# Crystals that contain selenium and their band gaps

Calculations with PBEsol0 in VASP gave the band gaps of 15 crystals that contain selenium. The table shows the results. A separate relaxation with LDA gave the crystal structures used here. The mean atomic mass comes from the chemical formula, not from the calculations.

```
crystal	structure	mean atomic mass (u)	band gap (eV)
Cd2TeSe	P3m1	108	1.733
Pb2SeS	C2/m	131	1.220
Pb2SeS	R-3m	131	1.200
CuBSe2	I-42d	58	2.977
Ge4Te2SeS	C2/m	82	0.832
ZnCu2SiSe4	I-42m	67	2.300
AlCu2BSe4	I-4	60	3.228
Y2CdSe4	spinel	87	2.065
Cd2TeSe	R3m	108	1.676
Pb2SeS	C2/c	131	1.221
ZnHgSe2	R3m	106	1.411
Pb4Te3Se	R-3m	161	1.368
K2Se	antifluorite	52	3.830
Pb2SeS	P-1	131	1.147
Cd2TeSe	P-4m2	108	1.974
```

Crystals with a higher mean atomic mass mostly have a smaller band gap. Pb4Te3Se and Ge4Te2SeS go against this trend. Pb4Te3Se has the higher mean atomic mass of the two, 161 u against 82 u. Yet its band gap is larger: 1.368 eV against 0.832 eV.